### Crystals that contain scandium and their calculated mean nearest-neighbour distance and density

We calculated the mean nearest-neighbour distance and density of 11 crystals that contain scandium using PET-OMAD-S as implemented in UPET, and the results are collected in the following table. The mean atomic mass requires no calculation, as it is fixed by the chemical formula.

```
crystal,structure,mean atomic mass (u),mean nearest-neighbour distance (Å),density (g/cm³)
ScAl5N6,R3,22,1.91,3.322
ScGa3O6,Cm,35,1.92,5.501
Sc2Al3InN6,Cm,31,2.09,5.078
YSc3Al2N6,P-3m1,30,2.18,4.679
YSc2AlN4,Cccm,33,2.19,4.767
ScHf3N4,Pm-3m,80,2.24,11.721
ScSi2,Cmcm,34,2.57,3.446
Sc4Ni3PdSb4,P-43m,79,2.63,6.926
Sc5GaAs6,P4/mmm,62,2.69,5.185
Sc2SnTe4,I-4m2,103,2.88,5.706
YSc3Sb4,Pm-3m,89,2.95,5.756
```

Among the crystals in the table, YSc3Sb4 has the largest mean nearest-neighbour distance (2.95 Å), whereas ScAl5N6 has the smallest (1.91 Å). A higher mean atomic mass is mostly found in crystals whose mean nearest-neighbour distance is also larger. This trend does not hold for every pair, however. Of YSc3Al2N6 and ScGa3O6, YSc3Al2N6 has the larger mean nearest-neighbour distance (2.18 Å against 1.92 Å), yet its mean atomic mass (30 u) is lower than that of ScGa3O6 (35 u).